For 10 point defects in crystals that contain tantalum we calculated the maximum atomic spin moment and gap between filled and empty levels with HSE06@PBE, using GPAW. The results are collected in the table below. All calculations were carried out on structures relaxed beforehand with PBEsol.

```
crystal      crystal structure                                             defect  max. spin moment of an atom (μB)  gap between filled and empty levels (eV)
Mg2TaMoO6                   R3                Mg-on-Ta antisite, cell of 40 atoms                              2.24                                      1.14
Ta2O5                     Pbam                         As-doped, cell of 28 atoms                              0.31                                      2.02
LaLuTa2O8                   C2  La-on-Ta antisite (site 1 of 2), cell of 24 atoms                              0.29                                      1.88
Y2TaNbO8                    C2                  Nb interstitial, cell of 25 atoms                              0.29                                      1.13
Li7TaO6                     R3                                            16.7% N                              0.26                                      2.05
RbTaO3                    C2/m                                            8.33% N                              0.25                                      2.01
MgTa2O6                 Pmn2_1                          P-doped, cell of 36 atoms                              0.23                                      1.41
NaLiTa2O6                   R3         Ta vacancy (site 1 of 2), cell of 39 atoms                              0.21                                      2.87
YTaO4                     P2/c                                            6.25% P                              0.21                                      1.62
TaNbAl2N4O2                 P1                         Si-doped, cell of 30 atoms                              0.18                                      1.50
```

We find no evident correlation between the gap between filled and empty levels and the maximum atomic spin moment across these crystals. With gaps between filled and empty levels of 1.14 eV and 1.13 eV, the Mg-on-Ta antisite in Mg2TaMoO6 and the Nb interstitial in Y2TaNbO8 are nearly matched, but the maximum atomic spin moment of the Mg-on-Ta antisite in Mg2TaMoO6 is 2.24 μB and that of the Nb interstitial in Y2TaNbO8 is 0.29 μB.